Listed here are 10 point defects in crystals that contain titanium, each with its outward shift of the neighbours and density of states near the Fermi level as calculated in VASP at the r2SCAN level.

| crystal | crystal structure | defect | mean outward shift of neighbours (Å) | DOS within 0.4 eV of the Fermi level (states/eV per atom) |
|---|---|---|---|---|
| ZrTiCN | R3m | Ti-on-Zr antisite, cell of 28 atoms | -0.1 | 0.3 |
| ZrHfTi2Si8 | Pm | Si vacancy (site 6 of 8), cell of 23 atoms | 0.0 | 0.3 |
| TiOsP | P-62m | Os vacancy, cell of 26 atoms | 0.0 | 0.5 |
| Ti3Ir | Pm-3n | Ir-on-Ti antisite, cell of 32 atoms | 0.0 | 1.1 |
| TiNbAlC | P-3m1 | Al vacancy, cell of 31 atoms | 0.0 | 0.4 |
| TiBe12 | I4/mmm | Be vacancy (14-fold site), cell of 51 atoms | 0.0 | 0.2 |
| TiB2 | P6/mmm | B vacancy, cell of 23 atoms | 0.0 | 0.2 |
| Ti2N | P4_2/mnm | N vacancy, cell of 23 atoms | 0.0 | 0.6 |
| Ti3NbC2 | Imm2 | Ti vacancy (site 1 of 3), cell of 23 atoms | 0.0 | 0.5 |
| TiTaNbC3 | I4mm | C vacancy (next to 1 Nb, 4 Ta and 1 Ti), cell of 29 atoms | 0.1 | 0.3 |

In this table the outward shift of the neighbours and the density of states near the Fermi level show no clear relation to each other.